The following table gives calculated values of work function and net spin moment per atom for 13 films with (111) faces. All calculations used PBEsol and were run in VASP.

| crystal | crystal structure | film | work function (eV) | net moment per atom (μB) |
|---|---|---|---|---|
| AlNi3(111) | Cu3Au type | 6.1 Å | 4.91 | 0.2 |
| Cr6Co(111) | – | 11 Å, Co at the surface | 4.57 | 0.2 |
| GaNi3(111) | Cu3Au type | 6.1 Å | 4.94 | 0.2 |
| Rb2OsBr6(111) | Fm-3m | 11.9 Å | 5.05 | 0.2 |
| La2MnAl3Ga3(111) | – | 10 Å, Al at the surface | 3.97 | 0.2 |
| CoCu2(111) | fluorite | 6.3 Å | 4.44 | 0.6 |
| Mn3Ge(111) | Cu3Au type | 4.1 Å | 4.80 | 0.7 |
| Co2Rh3(111) | – | 11 Å, Co at the surface | 4.82 | 0.9 |
| Co3Pd2(111) | – | 10 Å, Pd at the surface | 5.11 | 1.1 |
| Fe2Au3(111) | – | 12 Å, Fe at the surface | 4.47 | 1.2 |
| Mn2Co3Ni3(111) | – | 8 Å, Co at the surface | 5.10 | 1.6 |
| GdPt3(111) | Cu3Au type | 9.4 Å | 4.29 | 1.8 |
| FeCo3(111) | Cu3Au type | 4.0 Å | 4.97 | 1.9 |

No clear trend connects the work function with the net spin moment per atom for these crystals. GaNi3(111) and FeCo3(111) have nearly the same work function, 4.94 eV and 4.97 eV, but clearly different net spin moments per atom: 0.2 μB and 1.9 μB.